### Calculated elastic constant C33 and elastic constant C11 for crystals of three elements

Calculations with optB88-vdW in SIESTA 5.4.2 gave the elastic constant C33 and elastic constant C11 for 10 crystals of three elements, which are tabulated below.

| crystal | C33 (GPa) | C11 (GPa) |
|---|---|---|
| WMoO4 (P-6m2) | 80.7 | 497.96 |
| B2PN (P-4m2) | 478.8 | 493.00 |
| ZrHfN2 (P4/mmm) | 547.9 | 440.26 |
| ReTcO6 (P4/mmm) | 603.2 | 382.31 |
| Mg3ZnO4 (R-3m) | 313.4 | 312.38 |
| Y2InN3 (P-3m1) | 293.3 | 303.79 |
| TaPtSe4 (P-3m1) | 42.1 | 126.30 |
| Sc4GeTe7 (P-3m1) | 65.4 | 81.29 |
| LiMgSb (P4/nmm) | 65.5 | 78.55 |
| LiMgBi (P4/nmm) | 55.3 | 63.67 |

The data showed a general tendency for the elastic constant C11 to be higher where the elastic constant C33 was higher. The comparison of ReTcO6 with WMoO4 ran counter to this: an elastic constant C33 of 603.2 GPa against 80.7 GPa came with an elastic constant C11 of 382.31 GPa against 497.96 GPa, so the elastic constant C11 of ReTcO6 was lower. The extremes of the elastic constant C11 were 497.96 GPa for WMoO4 and 63.67 GPa for LiMgBi. The 3 crystals that contain nitrogen had a mean elastic constant C11 of 412.35 GPa, compared with 220.35 GPa for the others.